### Crystals that contain tantalum: volume per atom, minimum optical phonon frequency and maximum zone-centre phonon frequency without LO shift

The table below lists the volume per atom, minimum optical phonon frequency and maximum zone-centre phonon frequency without LO shift of 10 crystals that contain tantalum, calculated with PET-OMat-S in UPET.

\begin{tabular}{lrrr}
\hline
crystal & volume per atom (Å³) & min. optical phonon at Γ (cm⁻¹) & max. phonon at Γ, no LO shift (cm⁻¹) \\
\hline
TaMo7N8 (P3m1) & 10.2 & -62.91 & 601 \\
ZrTa2W3C6 (Cm) & 11.1 & 57.81 & 696 \\
HfTaNb2N4 (C2/m) & 11.2 & 21.43 & 594 \\
TiTa2NbO8 (Cmm2) & 11.8 & 77.66 & 708 \\
TaAl3Ni2 (P4/mmm) & 13.6 & 104.19 & 342 \\
TaCo2Ru2W (Imm2) & 13.8 & -99.45 & 351 \\
TaVGe (I4/mmm) & 16.5 & 91.05 & 259 \\
TaNbMo3 (R3m) & 16.7 & 163.67 & 238 \\
TiTaVGe3 (Imm2) & 17.2 & -59.19 & 287 \\
Ta6AlPt (Pm-3) & 17.5 & 71.13 & 284 \\
\hline
\end{tabular}

In the table, Ta6AlPt has the largest volume per atom and TaMo7N8 the smallest, with values of 17.5 Å³ and 10.2 Å³ respectively. We can see a general tendency here: where the volume per atom is larger, the maximum zone-centre phonon frequency without LO shift is mostly lower. The tendency does not hold for TiTa2NbO8 and TaMo7N8. With a larger volume per atom (11.8 Å³ against 10.2 Å³), TiTa2NbO8 still has a higher maximum zone-centre phonon frequency without LO shift (708 cm⁻¹ against 601 cm⁻¹). We see the same kind of departure in TiTaVGe3 and TaVGe. Of the two, TiTaVGe3 has the larger volume per atom, with 17.2 Å³ against 16.5 Å³ for TaVGe, and yet the maximum zone-centre phonon frequency without LO shift of TiTaVGe3, 287 cm⁻¹, is higher than that of TaVGe, 259 cm⁻¹. In the table of phonon frequencies, a negative entry should be read as an imaginary frequency, and an imaginary frequency tells us that the structure is not stable in this form. These calculations do not show whether each crystal here can be made, and a few of them exist only on paper.